We calculated the minimum optical phonon frequency, net spin moment per atom and maximum zone-centre phonon frequency without LO shift of 8 crystals that contain mercury using PBE as implemented in the unnamed code. The table below collects the values.

```
crystal   structure  min. optical phonon at Γ (cm⁻¹)  net moment per atom (μB)  max. phonon at Γ, no LO shift (cm⁻¹)
Co3HgC        Pm-3m                            120.7                       0.2                                 483.9
Mn2HgSi      P4/mmm                             77.0                       1.2                                 339.5
MnHgS2        P-4m2                             43.9                       1.2                                 272.6
FeHgPt2      P4/mmm                             52.6                       0.9                                 244.1
Mn2HgGe        Pmmm                             61.3                       1.5                                 218.9
MnNi2Hg     Heusler                            155.7                       1.1                                 211.0
Mn2HgPb      P4/mmm                             46.0                       1.9                                 128.0
GdCdHgPt      F-43m                             52.3                       1.8                                 116.4
```

The maximum zone-centre phonon frequency without LO shift and the net spin moment per atom tended to move in opposite directions in this table. Not every pair followed this tendency. Mn2HgSi had the higher maximum zone-centre phonon frequency without LO shift (339.5 cm⁻¹ against 244.1 cm⁻¹ for FeHgPt2), yet its net spin moment per atom was larger: 1.2 μB against 0.9 μB. At one end of the range was Mn2HgPb, with a net spin moment per atom of 1.9 μB. At the other was Co3HgC, with 0.2 μB.